In the table that follows, each of 19 films with (001) faces is listed with its maximum atomic spin moment and mean nearest-neighbour distance, as calculated in the unnamed plane-wave code with PBEsol.

\begin{tabular}{lrrrr}
\hline
crystal & crystal structure & film & max. spin moment of an atom (μB) & mean nearest-neighbour distance (Å) \\
\hline
Mn2Fe3(001) & C2/m & 8.8 Å & 3.299 & 2.3912 \\
FeCo2(001) & Cmcm & 8.1 Å & 2.688 & 2.4043 \\
Sr2CrO4(001) & I4/mmm & 6.3 Å & 1.470 & 2.1044 \\
Ni4Pt3Ru2(001) & – & 12 Å, Ru at the surface & 0.647 & 2.5428 \\
Ni4Pd2Pt3(001) & – & 12 Å, Pd at the surface & 0.745 & 2.5627 \\
HfVO4(001) & P2\_1/c & 15.3 Å & 1.036 & 1.8945 \\
Ti3O5(001) & Cmcm & 5.0 Å & 0.000 & 1.8499 \\
FeNi2Ru(001) & – & 9 Å, Ru at the surface & 2.631 & 2.4684 \\
Fe2Ni(001) & I4/mmm & 11.1 Å & 2.666 & 2.4375 \\
LaMnSi2(001) & Cmcm & 10.0 Å & 2.593 & 2.5185 \\
CoCu(001) & P2/m & 18.2 Å & 1.673 & 2.4115 \\
FeCo3(001) & – & 14 Å, Fe at the surface & 2.680 & 2.4356 \\
FeMoSi2(001) & P2\_1 & 4.7 Å & 1.740 & 2.3824 \\
FeGe(001) & P2\_13 & 9.2 Å & 1.863 & 2.3572 \\
Co3B(001) & Pnma & 4.3 Å & 1.530 & 1.9392 \\
FeNi(001) & Pmma & 4.3 Å & 2.812 & 2.4032 \\
Co2Cu(001) & P2/m & 18.2 Å & 1.734 & 2.4145 \\
GdScO3(001) & Pnma & 8.2 Å & 6.800 & 2.0910 \\
LiCu2F5(001) & Cmcm & 4.9 Å & 0.662 & 1.8728 \\
\hline
\end{tabular}

The maximum atomic spin moment ranges from 0.000 μB for Ti3O5(001) up to 6.800 μB for GdScO3(001). No clear connection between the maximum atomic spin moment and the mean nearest-neighbour distance can be read from these values.